The table lists the surface energy and mean nearest-neighbour distance of 7 films that contain silicon, calculated with PET-OMAD-S in UPET.

```json
[
  {"crystal": "SrCu2SiS4(100)", "crystal structure": "I-42m", "film": "15.3 Å", "surface energy (J/m²)": 0.4, "mean nearest-neighbour distance (Å)": 2.27},
  {"crystal": "HfTi2Si3C6(010)", "crystal structure": "Cm", "film": "4.8 Å", "surface energy (J/m²)": 2.0, "mean nearest-neighbour distance (Å)": 1.89},
  {"crystal": "SiGeO4(001)", "crystal structure": "P-42_1m", "film": "16.7 Å", "surface energy (J/m²)": 2.5, "mean nearest-neighbour distance (Å)": 1.80},
  {"crystal": "Si5C(11-20)", "crystal structure": "P3m1", "film": "7.2 Å", "surface energy (J/m²)": 1.0, "mean nearest-neighbour distance (Å)": 2.11},
  {"crystal": "Mg2Si(110)", "crystal structure": "antifluorite", "film": "9.0 Å", "surface energy (J/m²)": 0.9, "mean nearest-neighbour distance (Å)": 2.69},
  {"crystal": "Si2C(010)", "crystal structure": "C2/m", "film": "9.7 Å", "surface energy (J/m²)": 1.4, "mean nearest-neighbour distance (Å)": 1.76},
  {"crystal": "Cu2SiS3(110)", "crystal structure": "Cmc2_1", "film": "10.9 Å", "surface energy (J/m²)": 0.4, "mean nearest-neighbour distance (Å)": 2.15}
]
```

Crystals with a larger mean nearest-neighbour distance tend to have a lower surface energy. The tendency does not hold for Mg2Si(110) and Cu2SiS3(110): the mean nearest-neighbour distance of Mg2Si(110) is larger (2.69 Å against 2.15 Å), but its surface energy, 0.9 J/m², is higher than that of Cu2SiS3(110), 0.4 J/m².